The table covers 10 crystals of four elements. For each one it lists the formation energy, density of states near the Fermi level and volume per atom, as calculated in VASP 6.6.1 with PBE.

| crystal | formation energy (eV/atom) | DOS within 0.2 eV of the Fermi level (states/eV per atom) | volume per atom (Å³) |
|---|---|---|---|
| ZrRuPb2O6 (C2/m) | -1.74 | 0.298 | 13.495 |
| HfRuSn2O6 (Fm-3m) | -1.67 | 0.297 | 13.172 |
| Sc2CuSiN4 (P-6m2) | -0.69 | 0.499 | 11.811 |
| Ti4Mo2CN (P-3m1) | -0.61 | 0.913 | 13.385 |
| SrFeSe2N (P4/mmm) | -0.47 | 0.819 | 19.105 |
| Ta3VMoC5 (R3m) | -0.45 | 0.449 | 10.648 |
| Nb3Co2NiSi3 (P3m1) | -0.34 | 0.526 | 15.191 |
| Cu2SnP2Cl2 (Fmm2) | -0.20 | 0.330 | 22.736 |
| VWSi2Ge2 (Cmmm) | -0.19 | 0.355 | 14.211 |
| AlCoNiCu (F-43m) | -0.18 | 1.259 | 11.728 |

The volume per atom runs from 10.648 Å³ for Ta3VMoC5 up to 22.736 Å³ for Cu2SnP2Cl2. Sorting the table by density of states near the Fermi level does not put the volume per atom in any recognisable order.